### Product of resistivity and mean free path, lattice parameter a, density and Drude plasma energy calculated for crystals with the cubic Laves structure

Using the unnamed code, we computed the product of resistivity and mean free path, lattice parameter a, density and Drude plasma energy of 10 crystals with the cubic Laves structure at the r2SCAN level. The results are listed in the table.

```
crystal  resistivity × mean free path (×10⁻¹⁶ Ω m²)  a (Å)  density (g/cm³)  Drude plasma energy (eV)
Cu2Ag                                         9.594   6.88             9.60                      6.98
SrPt2                                        12.445   7.82            13.27                      4.50
SrRh2                                         9.468   7.69             8.57                      4.48
LuAl2                                        14.323   7.70             6.65                      4.31
BaRh2                                         9.803   7.86             9.39                      4.09
YPt2                                         17.961   7.65            14.23                      3.71
CaIr2                                        12.202   7.53            13.22                      3.68
TaBe2                                        16.519   6.51             9.59                      3.47
LaPt2                                        25.250   7.82            14.68                      3.12
SrPd2                                        31.425   7.86             8.23                      2.88
```

We find no evident connection between the lattice parameter a and the density for this set of crystals. Averaged over the 3 crystals that contain platinum, the density is 14.06 g/cm³, against 9.32 g/cm³ for the others. Among the crystals considered, LaPt2 has the highest density (14.68 g/cm³), whereas LuAl2 has the lowest density (6.65 g/cm³).